For 10 crystals of three elements I ran PET-OMat-S calculations in UPET. The table gives the resulting elastic constant C44, bulk modulus, density and Poisson's ratio.

| crystal | structure | C44 (GPa) | bulk modulus (GPa) | density (g/cm³) | Poisson's ratio |
|---|---|---|---|---|---|
| Ga2SnTe | I-42d | 24.19 | 35.28 | 5.095 | 0.2707 |
| CoAuSn2 | P3m1 | 43.31 | 89.75 | 10.193 | 0.3425 |
| AlCu2W | P4/mmm | 137.43 | 171.96 | 10.485 | 0.2929 |
| MnNiP2 | P-3m1 | 118.39 | 147.98 | 5.798 | 0.2819 |
| InAuP2 | P-4m2 | 19.38 | 61.98 | 6.678 | 0.3605 |
| Mn4Co3Pd | P4/mmm | 101.05 | 194.38 | 8.343 | 0.3282 |
| MnCuPt | P3m1 | 49.23 | 131.83 | 12.306 | 0.3280 |
| Al2SbAs | R3m | 28.70 | 56.69 | 3.881 | 0.2602 |
| TiAgRu2 | I-4m2 | 95.11 | 196.38 | 9.916 | 0.3566 |
| ZrHf5N6 | P-3m1 | 166.60 | 249.82 | 12.590 | 0.2713 |

Crystals with a higher bulk modulus mostly have a higher elastic constant C44 too. One exception: TiAgRu2 has a higher bulk modulus than AlCu2W, 196.38 GPa against 171.96 GPa, but its elastic constant C44 is lower, 95.11 GPa against 137.43 GPa. ZrHf5N6 has the highest elastic constant C44 in the table, 166.60 GPa. InAuP2 has the lowest, 19.38 GPa.